## Calculated maximum gap near the Fermi level, distance to the site's neighbours and change in volume per atom of point defects in crystals that contain carbon

Below are the maximum gap near the Fermi level, distance to the site's neighbours and change in volume per atom of 9 point defects in crystals that contain carbon. All values come from calculations with PBE in GPAW.

```
crystal	crystal structure	defect	max. gap near the Fermi level (eV)	mean distance to neighbours (Å)	change in volume (%)
Cs4PdPtC4	P-3m1	25% Ba	1.22	3.836	-6.02
LiC	Immm	25% Mg, −1.5% biaxial strain in the (100) plane	2.71	2.169	-3.13
GeSnC2	P3m1	25% Sb	0.55	2.163	4.55
Al4C3	C2/m	Zn-doped, +1.2% biaxial strain in the (11-20) plane, cell of 28 atoms	0.98	2.104	0.03
Si5SnC6	P3m1	5.56% N	1.45	2.035	-0.58
SiC	wurtzite	Ga-doped, cell of 36 atoms	2.26	2.035	1.29
SiSnC2	P3m1	12.5% B	1.25	1.860	-2.06
NaLiC2	Imm2	Be-doped, cell of 32 atoms	2.40	1.673	2.03
Si3C5	P-43m	N-doped, cell of 32 atoms	1.43	1.640	-3.22
```

Comparing the change in volume per atom with the distance to the site's neighbours, no clear pattern appears in these data. Of the crystals in the table, GeSnC2 with 25% Sb has the largest change in volume per atom (4.55 %) and Cs4PdPtC4 with 25% Ba has the smallest change in volume per atom (−6.02 %).